# Volume per atom and density for a set of crystals that contain rubidium

Listed here are the volume per atom and density of 8 crystals that contain rubidium, as obtained from PBE calculations run in VASP. Unlike the other columns, the mean atomic mass is taken from the formula, not from the calculations.

```
crystal    structure  volume per atom (Å³)  density (g/cm³)  mean atomic mass (u)
RbTl2N      P6_3/mmc                  27.9             7.55                127.06
Rb2N3Cl       P6/mmm                  18.9             3.64                 41.40
RbP3      Cu3Au type                  20.8             3.56                 44.60
RbY2          P6/mmm                  41.2             3.53                 87.76
RbHg          P4/mmm                  68.0             3.50                143.03
RbGeN           Immm                  28.7             3.32                 57.37
RbGeN           C2/m                  28.9             3.29                 57.37
RbLiAlH4       F-43m                  18.1             1.62                 17.63
```

Crystals with a higher mean atomic mass mostly have a larger volume per atom as well. One exception is RbTl2N. Its mean atomic mass is higher than that of RbGeN (C2/m) (127.06 u against 57.37 u), and still its volume per atom, at 27.9 Å³, is smaller than that of RbGeN (C2/m), at 28.9 Å³. No crystal in the table exceeds the volume per atom of RbHg, which is 68.0 Å³, and none falls below that of RbLiAlH4, which is 18.1 Å³.